A table of mean nearest-neighbour distance and effective hole mass for crystals that contain selenium

We used VASP 6.6.1 with rev-vdW-DF2 to calculate the mean nearest-neighbour distance and effective hole mass of 19 crystals that contain selenium, and the table summarizes what came out.

| crystal | structure | mean nearest-neighbour distance (Å) | hole mass (mₑ) |
|---|---|---|---|
| TiPbSeC | R3m | 2.162 | 1.34 |
| PdPtSe3S | P2_1 | 2.378 | 0.62 |
| W4SeS7 | Cm | 2.426 | 0.72 |
| Mo2SeS3 | Pm | 2.430 | 0.82 |
| ZnGeSeS | P-6m2 | 2.434 | 0.68 |
| W2SeS3 | Imm2 | 2.437 | 0.75 |
| WSeS | C2/m | 2.457 | 0.81 |
| AlSe | P6_3/mmc | 2.467 | 0.40 |
| Hg4Se3S | Pm | 2.495 | 0.61 |
| Ge2SeS | P2_1/m | 2.495 | 0.47 |
| GeSe | Cmcm | 2.529 | 0.11 |
| Ge2SeS | Pm | 2.558 | 0.46 |
| ZnCdSe2 | P-3m1 | 2.570 | 0.80 |
| Zr2SeS3 | P3m1 | 2.587 | 0.31 |
| Ge3SnSe4 | Cc | 2.614 | 0.46 |
| Zn4Te3Se | P4mm | 2.658 | 0.26 |
| Sn2SeS | Pmc2_1 | 2.695 | 0.46 |
| SnPbSeS | Amm2 | 2.726 | 0.14 |
| Sc4Te3Se3 | C2/m | 2.727 | 0.24 |

There is a general tendency for the effective hole mass to be smaller where the mean nearest-neighbour distance is larger. Sn2SeS and GeSe go against this tendency: with a mean nearest-neighbour distance of 2.695 Å, Sn2SeS exceeds GeSe (2.529 Å) in this respect, yet its effective hole mass, 0.46 mₑ, is larger than that of GeSe, 0.11 mₑ. Of all the crystals listed, TiPbSeC has the largest effective hole mass (1.34 mₑ) and GeSe the smallest (0.11 mₑ).